Table of minimum optical phonon frequency, mean nearest-neighbour distance and Poisson's ratio for crystals that contain sulfur

Below are the minimum optical phonon frequency, mean nearest-neighbour distance and Poisson's ratio of 9 crystals that contain sulfur. Each value was computed with LDA in CP2K.

```
crystal     structure  min. optical phonon at Γ (cm⁻¹)  mean nearest-neighbour distance (Å)  Poisson's ratio
GaCuS2       P6_3/mmc                             10.7                                2.188           0.3824
Ga2SeS          P-3m1                             16.6                                2.378           0.2526
AlInS3       P6_3/mmc                            -40.2                                2.397           0.3284
GeSeS            C2/m                             84.0                                2.427           0.2734
In2SeS          P-6m2                             18.7                                2.567           0.2818
ZrSnSe2S2        P2/m                             32.1                                2.592           0.2831
Ge3Se2S          Immm                           -107.1                                2.697           0.1946
Ge3Te2S        I4/mmm                           -132.9                                2.739           0.2075
Bi2Sb2Te5S         Cm                             36.6                                2.974           0.2453
```

There is a general tendency for the mean nearest-neighbour distance to be smaller where the Poisson's ratio is higher. ZrSnSe2S2 and Ga2SeS run against this tendency. Although the Poisson's ratio of ZrSnSe2S2 is higher, 0.2831 as against 0.2526, its mean nearest-neighbour distance (2.592 Å) is larger than that of Ga2SeS (2.378 Å).

Frequencies listed as negative are imaginary. Their presence means that the structure, as given, is not stable.